**Crystals with the antifluorite structure compared by elastic constant C12 and volume per atom**

The table below lists the elastic constant C12 and volume per atom of 14 crystals with the antifluorite structure. I calculate all values with PBEsol in Quantum ESPRESSO 7.5.

\begin{tabular}{lrr}
\hline
crystal & C12 (GPa) & volume per atom (Å³) \\
\hline
Sr2Si & 12.87 & 35.710 \\
Zn2Pb & 50.01 & 22.794 \\
Ga2Hg & 51.21 & 21.675 \\
In2Pt & 90.04 & 21.361 \\
In2Pd & 75.05 & 21.306 \\
Cd2Pt & 92.04 & 20.970 \\
Al2Ir & 123.88 & 16.646 \\
Al2Ru & 105.64 & 16.355 \\
Al2Cu & 72.24 & 15.580 \\
Ag2O & 86.57 & 15.033 \\
V2Ni & 165.28 & 13.952 \\
Ru2P & 177.75 & 13.768 \\
Be2Ge & 76.40 & 12.610 \\
Co2P & 138.39 & 11.001 \\
\hline
\end{tabular}

- Crystals with a higher elastic constant C12 mostly have a smaller volume per atom, though not without exception.
- Compare Al2Ir with Be2Ge. The elastic constant C12 is 123.88 GPa for Al2Ir and 76.40 GPa for Be2Ge. The volume per atom is 16.646 Å³ and 12.610 Å³. So Al2Ir has the higher elastic constant C12 and yet the larger volume per atom.
- I find the same kind of exception when I compare In2Pt with Al2Cu. With 90.04 GPa against 72.24 GPa, In2Pt has the higher elastic constant C12, and still its volume per atom is larger: 21.361 Å³, where Al2Cu gives 15.580 Å³.
- Sr2Si has the largest volume per atom in the table, 35.710 Å³, and Co2P the smallest, 11.001 Å³.